## Band gap, maximum zone-centre phonon frequency without LO shift and mean nearest-neighbour distance calculated for crystals that contain phosphorus

For 19 crystals that contain phosphorus, the band gap, maximum zone-centre phonon frequency without LO shift and mean nearest-neighbour distance were obtained from r2SCAN+D3(BJ) calculations in the unnamed code and are collected in the following table.

```
crystal           structure  band gap (eV)  max. phonon at Γ, no LO shift (cm⁻¹)  mean nearest-neighbour distance (Å)
PH20C20S12O4F6          P-1            0.0                                3167.4                                1.326
As3PSe6                  Pm            0.3                                 345.6                                2.421
As3PS6                   Pm            0.8                                 452.2                                2.244
In4AsP3                  Cm            0.8                                 335.7                                2.554
PS2                    C2/m            1.0                                 528.2                                2.091
AlBPN                 P-6m2            1.0                                1036.3                                1.819
BP                 wurtzite            1.1                                 825.1                                1.951
ScPSe2S2                 C2            1.3                                 571.5                                2.171
Mg3P2                 Pn-3m            1.4                                 398.3                                2.579
Ag5PS4I2               Amm2            1.4                                 512.3                                2.379
Ga2AsP                  R3m            1.5                                 362.8                                2.373
CdP2                 Pna2_1            1.6                                 470.7                                2.288
Ga3AsP2                P3m1            1.7                                 380.4                                2.363
Al3AsP2                P3m1            1.7                                 449.7                                2.375
MgGeP2                I-42d            1.7                                 396.9                                2.374
Al4GaP5                 R3m            1.8                                 487.7                                2.359
AlP             zinc blende            1.9                                 445.7                                2.363
CuPN2                 I-42d            2.1                                1027.5                                1.753
MgP2O6                 C2/m            5.9                                1279.0                                1.576
```

Of all entries, PH20C20S12O4F6 shows the highest maximum zone-centre phonon frequency without LO shift (3167.4 cm⁻¹) and In4AsP3 the lowest (335.7 cm⁻¹). A tendency for the maximum zone-centre phonon frequency without LO shift to be lower in crystals whose mean nearest-neighbour distance is larger can be seen in the table. This tendency does not hold for Ag5PS4I2 and Ga3AsP2. Although Ag5PS4I2 has the larger mean nearest-neighbour distance of the two (2.379 Å against 2.363 Å), its maximum zone-centre phonon frequency without LO shift, 512.3 cm⁻¹, is higher than that of Ga3AsP2, 380.4 cm⁻¹.